### Results for point defects in crystals that contain magnesium: distance to the site's neighbours, maximum atomic spin moment and maximum gap near the Fermi level

For this report I calculated the distance to the site's neighbours, maximum atomic spin moment and maximum gap near the Fermi level of 6 point defects in crystals that contain magnesium with PBE, using Quantum ESPRESSO 7.5, and the results are collected in the table.

| crystal | crystal structure | defect | mean distance to neighbours (Å) | max. spin moment of an atom (μB) | max. gap near the Fermi level (eV) |
|---|---|---|---|---|---|
| MgZnO2 | P3m1 | 4.17% N | 1.993 | 0.4 | 1.14 |
| MgZn2O3 | Cm | Ni-doped, cell of 36 atoms | 1.997 | 1.5 | 0.61 |
| KMgF3 | cubic perovskite | Cu-doped, cell of 35 atoms | 2.059 | 0.8 | 4.49 |
| MgHgF4 | Cmmm | O-doped, −0.8% biaxial strain in the (100) plane, cell of 24 atoms | 2.084 | 0.4 | 1.36 |
| Mg4ZrN4 | P-43m | Cu-doped, cell of 36 atoms | 2.164 | 0.2 | 2.22 |
| CaMgF4 | Cmmm | Li-doped, cell of 24 atoms | 2.340 | 0.2 | 6.80 |

When I compared the distance to the site's neighbours with the maximum gap near the Fermi level, a larger distance to the site's neighbours was most of the time linked to a larger maximum gap near the Fermi level. An example that breaks the pattern is Ni-doped MgZn2O3 compared with MgZnO2 with 4.17% N. Its distance to the site's neighbours (1.997 Å) is larger than that of MgZnO2 with 4.17% N (1.993 Å), and still its maximum gap near the Fermi level (0.61 eV) is smaller than the 1.14 eV of MgZnO2 with 4.17% N. Of all the crystals in the table, Li-doped CaMgF4 has the largest distance to the site's neighbours (2.340 Å) and MgZnO2 with 4.17% N the smallest (1.993 Å).